**A table of electron affinity, ionisation energy, surface energy relative to the bulk and H2 and band gap for films with (11-20) faces that contain germanium**

Each row is one of 10 films with (11-20) faces that contain germanium, with its electron affinity, ionisation energy, surface energy relative to the bulk and H2 and band gap as calculated with r2SCAN in GPAW.

| crystal | crystal structure | film | electron affinity (eV) | ionisation energy (eV) | surface energy against bulk and H2 (J/m²) | band gap (eV) |
|---|---|---|---|---|---|---|
| SiGeSn2(11-20) | P3m1 | 8.4 Å, H-capped | 3.510 | 4.680 | 0.109 | 1.170 |
| Ge3Sn(11-20) | R3m | 6.3 Å, H-capped | 3.424 | 4.737 | 0.347 | 1.313 |
| Si2Ge3Sn(11-20) | P3m1 | 8.1 Å, H-capped | 3.252 | 4.664 | 0.213 | 1.412 |
| SiGe3(11-20) | R3m | 7.9 Å, H-capped | 3.197 | 4.638 | 0.304 | 1.441 |
| Si3GeSn2(11-20) | P3m1 | 6.1 Å, H-capped | 3.309 | 4.912 | 0.055 | 1.603 |
| Si4GeSn(11-20) | P3m1 | 6.1 Å, H-capped | 3.246 | 4.928 | 0.148 | 1.682 |
| Si3Ge2Sn(11-20) | P3m1 | 6.0 Å, H-capped | 3.152 | 4.870 | 0.197 | 1.718 |
| SiGe(11-20) | P-6m2 | 5.9 Å, H-capped | 3.010 | 5.229 | 0.249 | 2.220 |
| Ge(11-20) | P6_3/mmc | 6.1 Å, H-capped | 2.839 | 5.113 | 0.360 | 2.275 |
| Si2Ge(11-20) | P3m1 | 3.9 Å, H-capped | 2.779 | 5.180 | 0.192 | 2.401 |

Nothing in the table has an ionisation energy above that of SiGe(11-20), 5.229 eV, or below that of SiGe3(11-20), 4.638 eV. There's a trend here: go to a larger band gap and the ionisation energy tends to be higher too. One exception is SiGe3(11-20) against SiGeSn2(11-20): SiGe3(11-20) has the larger band gap (1.441 eV against 1.170 eV), yet its ionisation energy is lower, 4.638 eV against 4.680 eV. Averaging the ionisation energy over the 6 crystals that contain tin gives 4.798 eV. Over the others it gives 5.040 eV.